### Table of maximum gap near the Fermi level and change in volume per atom: point defects in crystals that contain tellurium

I ran rev-vdW-DF2 calculations in VASP for 9 point defects in crystals that contain tellurium and collected their maximum gap near the Fermi level and change in volume per atom in the table below.

| crystal | crystal structure | defect | max. gap near the Fermi level (eV) | change in volume (%) |
|---|---|---|---|---|
| MoTeSe | P3m1 | 8.33% Nb | 0.35 | 0.08 |
| WTe2 | P6_3/mmc | Se-doped, cell of 24 atoms | 0.79 | -1.05 |
| W4Te3Se5 | Cm | 10% P | 0.52 | -0.81 |
| Sb2Te2S | R3m | 7.14% Bi, +1.2% biaxial strain in the (0001) plane | 0.41 | 0.33 |
| WTeS | P-6m2 | As-doped, cell of 24 atoms | 0.44 | -0.22 |
| Ge3SnTeSe3 | Pm | 8.33% Sb | 0.32 | -0.01 |
| GeBi2Sb2Te7 | P-3m1 | Cl-doped, cell of 36 atoms | 0.27 | -0.04 |
| Ge2Sb2Te5 | P-3m1 | 20% Br | 0.56 | 0.60 |
| MoTe2 | P6_3/mmc | 6.25% Sb | 0.31 | -1.69 |

- Set side by side, the maximum gaps near the Fermi level and changes in volume per atom of these crystals show no clear pattern.
- Taking only the 3 crystals that contain tungsten, I get a mean maximum gap near the Fermi level of 0.58 eV, against 0.37 eV for all other entries.
- Of all entries, Se-doped WTe2 comes out with the largest maximum gap near the Fermi level (0.79 eV). The smallest maximum gap near the Fermi level is that of Cl-doped GeBi2Sb2Te7, at 0.27 eV.